Substitution energy and change in volume per atom of point defects in crystals that contain bismuth

For 6 point defects in crystals that contain bismuth, the substitution energy and change in volume per atom were obtained from PBE+D3(BJ) calculations carried out in CP2K 2026.2, and the results are compiled below.

\begin{tabular}{lrrrr}
\hline
crystal & crystal structure & defect & substitution energy (eV) & change in volume (\%) \\
\hline
Bi5Sb3 & R3m & As-doped, cell of 32 atoms & 0.123 & -0.8 \\
Ga4BiSb3 & P-4m2 & Zn-doped, cell of 32 atoms & 0.291 & -0.4 \\
Bi4SeS & P-3m1 & Te-doped, cell of 36 atoms & 0.390 & 1.6 \\
K3BiO3 & P2\_13 & Pb-doped, cell of 28 atoms & 1.295 & 0.0 \\
BiSb3Te5S & R3m & Se-doped, cell of 40 atoms & -0.145 & -0.7 \\
In2BiSbTe6 & Cm & Cd-doped, cell of 30 atoms & 0.273 & -0.9 \\
\hline
\end{tabular}

In most cases, the substitution energy is higher where the change in volume per atom is larger. This tendency is not followed by Se-doped BiSb3Te5S and Cd-doped In2BiSbTe6. Although the change in volume per atom of Se-doped BiSb3Te5S is larger (-0.7 % against -0.9 %), its substitution energy of -0.145 eV is lower than the 0.273 eV of Cd-doped In2BiSbTe6. The defect energies are calculated for neutral defects, with atoms exchanged with the pure elements.